Calculations with r2SCAN+rVV10 in the unnamed code supply the longitudinal speed of sound, transverse speed of sound, band gap and volume per atom of 7 crystals of four elements, and the table collects the results.

```
crystal      structure  longitudinal speed of sound (km/s)  transverse speed of sound (km/s)  band gap (eV)  volume per atom (Å³)
Cs2AgAuO2         Fmmm                                 2.6                               1.3          1.660                  26.1
Cs4AgAu3O4        Fmm2                                 2.5                               1.3          1.597                  26.1
Lu3ScAu4Sn4      P-43m                                 3.9                               2.2          0.153                  23.3
Y4NiPt3Sb4       P-43m                                 4.5                               2.5          0.365                  22.9
LuSc3Au4Sn4      P-43m                                 4.2                               2.3          0.215                  22.6
CrAl3Cd2S8        R-3m                                 6.1                               3.1          1.795                  19.3
CrAlCdS4          Imma                                 5.9                               3.0          1.674                  19.3
```

The two ends of the table in longitudinal speed of sound are CrAl3Cd2S8, with 6.1 km/s, and Cs4AgAu3O4, with 2.5 km/s, the former having the highest longitudinal speed of sound and the latter the lowest longitudinal speed of sound. A general trend links the two properties, in that a higher longitudinal speed of sound usually comes with a higher transverse speed of sound. Averaged over the 4 crystals that contain gold, the longitudinal speed of sound comes to 3.3 km/s. The remaining crystals give a mean of 5.5 km/s.